The following table contains calculated distance to the site's neighbours and change in volume per atom for 20 point defects in crystals that contain nickel. All calculations used SevenNet-0 and were run in SevenNet 0.13.0.

| crystal | crystal structure | defect | mean distance to neighbours (Å) | change in volume (%) |
|---|---|---|---|---|
| NiPd | R-3m | 25% Cd | 2.78 | 3.443 |
| Co3NiSi8 | I4/mmm | 12.5% Ge | 2.37 | 1.944 |
| NiSi | Pnma | 12.5% As | 2.48 | 1.910 |
| Al3Ni | Cmmm | 12.5% Pd | 2.77 | 1.565 |
| CoNi3Si8 | Cmmm | Ru-doped, cell of 24 atoms | 2.41 | 1.444 |
| Fe2Co3Ni3 | P4mm | 8.33% Pt | 2.57 | 1.244 |
| YNi5 | P6/mmm | 10% Fe | 2.42 | 1.079 |
| Ni3S4 | Fd-3m | Cr-doped, cell of 28 atoms | 2.19 | 1.037 |
| ZrNi2 | cubic Laves | 25% Fe | 2.48 | 0.925 |
| Ni | fcc | Zn-doped, cell of 27 atoms | 2.50 | 0.699 |
| Fe4CoNi2Pt | P4/mmm | Ga-doped, cell of 32 atoms | 2.66 | 0.658 |
| NiCu3 | Fm-3m | Fe-doped, cell of 32 atoms | 2.49 | 0.331 |
| FeNiPt2 | P4/mmm | Co-doped, cell of 32 atoms | 2.69 | 0.106 |
| Hf6Ni16Ge7 | Fm-3m | As-doped, cell of 29 atoms | 2.37 | 0.088 |
| NiRu3 | P-6m2 | Fe-doped, +1% biaxial strain in the (0001) plane, cell of 36 atoms | 2.59 | 0.007 |
| TiNi4GeO8 | F-43m | 3.12% N | 1.86 | −0.026 |
| Ni2CuAuSn4 | P2/m | Co-doped, cell of 32 atoms | 2.59 | −0.084 |
| Fe2Ni2PdPt3 | Cmmm | 25% Co | 2.68 | −0.255 |
| Al4CoNiPt2 | Amm2 | 25% Cu, +1.5% biaxial strain in the (001) plane | 2.75 | −0.939 |
| Co2NiPt | Pmmm | 25% Zn | 2.59 | −1.126 |

Within this set, the change in volume per atom shows no systematic dependence on the distance to the site's neighbours. NiPd with 25% Cd (2.78 Å) and Al3Ni with 12.5% Pd (2.77 Å) differ little in distance to the site's neighbours. Their changes in volume per atom, 3.443 % and 1.565 %, are however clearly distinct.